For 6 crystals of three elements, elastic constant C44, Debye temperature, density of states near the Fermi level and elastic constant C13 were computed using PBE in VASP, and the results are collected below.

\begin{tabular}{lrrrr}
\hline
crystal & C44 (GPa) & elastic Debye temperature (K) & DOS within 0.2 eV of the Fermi level (states/eV per atom) & C13 (GPa) \\
\hline
CoRu2W (P4/mmm) & 214 & 477.4 & 0.859 & 240.2 \\
Ni2CN (P4/mmm) & 60 & 491.1 & 0.787 & 208.1 \\
TaRuN (P4/nmm) & 131 & 487.1 & 0.731 & 179.7 \\
Zr2CuOs (P4/mmm) & 61 & 305.7 & 0.806 & 117.4 \\
SrGa2Pd2 (I4/mmm) & 26 & 170.9 & 0.552 & 64.7 \\
In3NiAg (P3m1) & 30 & 219.5 & 0.287 & 40.1 \\
\hline
\end{tabular}

A higher elastic constant C13 tends to come with a higher density of states near the Fermi level in this set. Not every pair fits. Ni2CN has 208.1 GPa for the elastic constant C13 and Zr2CuOs has 117.4 GPa, but the density of states near the Fermi level of Ni2CN (0.787 states/eV per atom) is lower than that of Zr2CuOs (0.806 states/eV per atom). Of all entries, CoRu2W has the highest density of states near the Fermi level (0.859 states/eV per atom) and In3NiAg the lowest (0.287 states/eV per atom).